I ran PBE calculations in GPAW 26.7.0 for 15 films with (010) faces. The table gives their electron affinity, band gap and ionisation energy. The geometries come from an earlier relaxation with PBEsol. That is not the method behind the values here.

```
crystal          crystal structure                     film  electron affinity (eV)  band gap (eV)  ionisation energy (eV)
SnS(010)                      Pnma                    6.0 Å                   4.194           0.69                   4.882
InAlN2(010)                      –  12 Å, In at the surface                   4.126           1.02                   5.144
GaIn2AsP2(010)                Imm2                   18.4 Å                   4.116           0.85                   4.968
Zn5SeS4(010)                    Cm                    3.8 Å                   2.963           3.03                   5.998
Hf2In2O7(010)                 C2/m                    4.5 Å                   4.046           2.44                   6.490
Zn3CdO4(010)                    Cm                    8.3 Å                   4.886           1.03                   5.916
Cd2SnO4(010)                  Pbam                    5.0 Å                   4.745           0.88                   5.625
PbCl2(010)                    Pnma                    4.5 Å                   3.950           3.18                   7.129
ZnCd3HgTe5(010)                 Cm                    6.8 Å                   3.633           1.47                   5.101
AlGaIn2P4(010)                  Cm                    8.0 Å                   3.662           1.78                   5.438
ZrHfO4(010)                   Pmmn                    7.1 Å                   2.261           3.51                   5.767
AlGaB2N4(010)                   Cm                    4.2 Å                   3.890           1.50                   5.394
Al2GaP3(010)                  Imm2                   11.6 Å                   4.217           1.25                   5.470
Sn2S3(010)                    Pnma                    3.8 Å                   3.475           2.19                   5.664
Ga2InP3(010)                  Imm2                   17.7 Å                   4.306           0.90                   5.206
```

For ionisation energy, PbCl2(010) is at the top with 7.129 eV. SnS(010) is at the bottom with 4.882 eV. Crystals with a larger band gap mostly have a higher ionisation energy as well. It is a tendency, not a strict rule. ZnCd3HgTe5(010) is one case that doesn't fit. Its band gap of 1.47 eV is larger than the 0.88 eV of Cd2SnO4(010). Its ionisation energy of 5.101 eV is lower than the 5.625 eV of Cd2SnO4(010). Another exception is AlGaIn2P4(010) compared with Zn3CdO4(010). AlGaIn2P4(010) has the larger band gap, at 1.78 eV against 1.03 eV. Its ionisation energy is nonetheless lower, at 5.438 eV against 5.916 eV for Zn3CdO4(010).